## Minimum optical phonon frequency, density and volume per atom across a set of crystals of space group P6_3/mmc

We have now calculated the minimum optical phonon frequency, density and volume per atom for 12 crystals of space group P6_3/mmc, using r2SCAN+rVV10 in VASP 6.6.1, and the results are collected in the table.

| crystal | min. optical phonon at Γ (cm⁻¹) | density (g/cm³) | volume per atom (Å³) |
|---|---|---|---|
| InTe | 15.50 | 5.579 | 36.08 |
| VSe2 | 17.14 | 5.588 | 20.69 |
| VTe2 | 17.88 | 6.429 | 26.36 |
| InSe | 17.95 | 5.423 | 29.67 |
| ReTe2 | 21.05 | 9.250 | 26.41 |
| MoTe2 | 23.58 | 7.537 | 25.79 |
| TiS2 | 24.92 | 3.165 | 19.58 |
| MoSe2 | 24.98 | 6.788 | 20.70 |
| CrSe2 | 25.13 | 6.122 | 18.98 |
| SiC | 27.12 | 2.252 | 14.78 |
| MoS2 | 32.01 | 4.909 | 18.05 |
| BN | 54.36 | 2.329 | 8.85 |

BN comes out on top for minimum optical phonon frequency with 54.36 cm⁻¹, while InTe sits at the bottom with 15.50 cm⁻¹. On the whole, the minimum optical phonon frequency goes down as the volume per atom goes up, although some crystals may not fit the trend. Compare ReTe2 with VSe2. The volume per atom is larger for ReTe2 (26.41 Å³ against 20.69 Å³), but the minimum optical phonon frequency of ReTe2 is higher (21.05 cm⁻¹ against 17.14 cm⁻¹). Here is the minimum optical phonon frequency along one group: MoS2 32.01 cm⁻¹, MoSe2 24.98 cm⁻¹, MoTe2 23.58 cm⁻¹. It decreases at every step.